**Films that contain platinum: surface energy and mean nearest-neighbour distance**

The calculations cover 14 films that contain platinum. They were run with PBEsol in VASP. The table collects the resulting surface energy and mean nearest-neighbour distance.

```
crystal            crystal structure    film  surface energy (J/m²)  mean nearest-neighbour distance (Å)
Pt2Te2SeS(11-20)                P3m1   3.9 Å                    0.7                                2.434
PdPtS2(110)                     Pmm2   9.0 Å                    0.8                                2.263
Li2Pt(11-20)                  P6/mmm  10.4 Å                    1.0                                2.462
Sr2AgPtAs2(11-20)              P-6m2   6.5 Å                    1.0                                2.669
PdPtAs4(001)                  P2_1/c  12.0 Å                    1.1                                2.437
YZrPt2(010)                     Amm2   7.0 Å                    1.6                                2.718
NiCu2Pt(110)                    Pmm2   8.5 Å                    1.8                                2.515
Co2PtSi6(001)                   Immm  22.8 Å                    2.0                                2.309
TiPt3(111)                Cu3Au type   9.0 Å                    2.0                                2.626
Ni2Pd3PtSi3(010)                Amm2   5.3 Å                    2.1                                2.311
CuPt(11-20)                     R-3m   5.4 Å                    2.2                                2.556
FeNiPt(11-20)                   P3m1   6.6 Å                    2.3                                2.427
Ni6Pt(100)                      C2/m  10.0 Å                    2.7                                2.429
PtRu(11-20)                  WC type   6.9 Å                    2.7                                2.577
```

The largest mean nearest-neighbour distance in the table is that of YZrPt2(010). The smallest is that of PdPtS2(110). There is no clear tendency linking the surface energy to the mean nearest-neighbour distance here.